We calculated the density and volume per atom of 16 crystals that contain rhodium with PBE. The runs were done in VASP. The table below collects the results. The calculations do not produce the mean atomic mass. We obtain it from the formula of each crystal.

| crystal | density (g/cm³) | volume per atom (Å³) | mean atomic mass (u) |
|---|---|---|---|
| RhIr2 (CdI2 type) | 18.77 | 14.4 | 162.45 |
| Cu5Rh8RuOs2 (P1) | 12.46 | 13.5 | 101.41 |
| RhRu4Te (F-43m) | 10.90 | 16.1 | 105.80 |
| PdRh (rock salt) | 10.20 | 17.0 | 104.66 |
| Fe2Rh (P6/mmm) | 10.13 | 11.7 | 71.53 |
| Cu2Rh (I4/mmm) | 9.96 | 12.8 | 76.67 |
| KRh3 (Cu3Au type) | 8.43 | 17.1 | 86.96 |
| AlRh2 (fluorite) | 8.18 | 15.8 | 77.60 |
| Cr3RhB (Pm-3m) | 7.69 | 11.7 | 53.94 |
| La2In8Rh (P4/mmm) | 7.61 | 25.8 | 118.12 |
| NbCd3Rh (Pm-3m) | 7.15 | 24.8 | 106.61 |
| RhSi3 (Cu3Au type) | 5.51 | 14.1 | 46.79 |
| Li2Rh (CdI2 type) | 4.39 | 14.7 | 38.93 |
| NaRhH6 (Pm-3) | 3.50 | 7.8 | 16.49 |
| BaRhH6 (Fm-3m) | 2.88 | 17.8 | 30.79 |
| KNa2Rh (P4/mmm) | 2.58 | 30.2 | 47.00 |

We observe a positive trend between the density and the mean atomic mass. Exceptions may occur. Fe2Rh and NbCd3Rh form an exception. Fe2Rh leads in density, with 10.13 g/cm³ against 7.15 g/cm³. Its mean atomic mass is lower nonetheless, with 71.53 u against 106.61 u. Although its atoms are heavier, NbCd3Rh is less dense than Fe2Rh. Its atoms take up more room, at 24.8 Å³ against 11.7 Å³ per atom. Density equals mean atomic mass over volume per atom. The larger volume of NbCd3Rh fully accounts for its lower density.